Minimum optical phonon frequency and heat capacity at 300 K of crystals of two elements

The minimum optical phonon frequency and heat capacity at 300 K given here for 12 crystals of two elements came from PET-OMAD-S calculations run in UPET 0.3.1.

```json
[
  {"crystal": "PbF2 (fluorite)", "min. optical phonon at Γ (cm⁻¹)": 104.9, "isobaric heat capacity at 300 K (J/(K·mol of atoms))": 26},
  {"crystal": "PdTe (NiAs type)", "min. optical phonon at Γ (cm⁻¹)": 83.6, "isobaric heat capacity at 300 K (J/(K·mol of atoms))": 25},
  {"crystal": "BaPd2 (cubic Laves)", "min. optical phonon at Γ (cm⁻¹)": 83.4, "isobaric heat capacity at 300 K (J/(K·mol of atoms))": 25},
  {"crystal": "InPd3 (I4/mmm)", "min. optical phonon at Γ (cm⁻¹)": 133.1, "isobaric heat capacity at 300 K (J/(K·mol of atoms))": 25},
  {"crystal": "SrRh2 (cubic Laves)", "min. optical phonon at Γ (cm⁻¹)": 71.0, "isobaric heat capacity at 300 K (J/(K·mol of atoms))": 25},
  {"crystal": "NiSb (NiAs type)", "min. optical phonon at Γ (cm⁻¹)": 141.3, "isobaric heat capacity at 300 K (J/(K·mol of atoms))": 25},
  {"crystal": "LaAl2 (cubic Laves)", "min. optical phonon at Γ (cm⁻¹)": 83.2, "isobaric heat capacity at 300 K (J/(K·mol of atoms))": 24},
  {"crystal": "NbAs2 (C2/m)", "min. optical phonon at Γ (cm⁻¹)": 131.1, "isobaric heat capacity at 300 K (J/(K·mol of atoms))": 24},
  {"crystal": "AlNi (R-3m)", "min. optical phonon at Γ (cm⁻¹)": 189.9, "isobaric heat capacity at 300 K (J/(K·mol of atoms))": 23},
  {"crystal": "RuS2 (Pa-3)", "min. optical phonon at Γ (cm⁻¹)": 172.6, "isobaric heat capacity at 300 K (J/(K·mol of atoms))": 21},
  {"crystal": "SiC (Imm2)", "min. optical phonon at Γ (cm⁻¹)": 299.5, "isobaric heat capacity at 300 K (J/(K·mol of atoms))": 15},
  {"crystal": "SiO2 (Pa-3)", "min. optical phonon at Γ (cm⁻¹)": 324.4, "isobaric heat capacity at 300 K (J/(K·mol of atoms))": 15}
]
```

The minimum optical phonon frequency was highest for SiO2 and lowest for SrRh2, with values of 324.4 cm⁻¹ and 71.0 cm⁻¹. A higher minimum optical phonon frequency tended to go with a lower heat capacity at 300 K in this table. InPd3 and LaAl2 did not fit this. The minimum optical phonon frequency of InPd3 was higher (133.1 cm⁻¹ against 83.2 cm⁻¹), but its heat capacity at 300 K, 25 J/(K·mol of atoms), was higher than the 24 J/(K·mol of atoms) of LaAl2.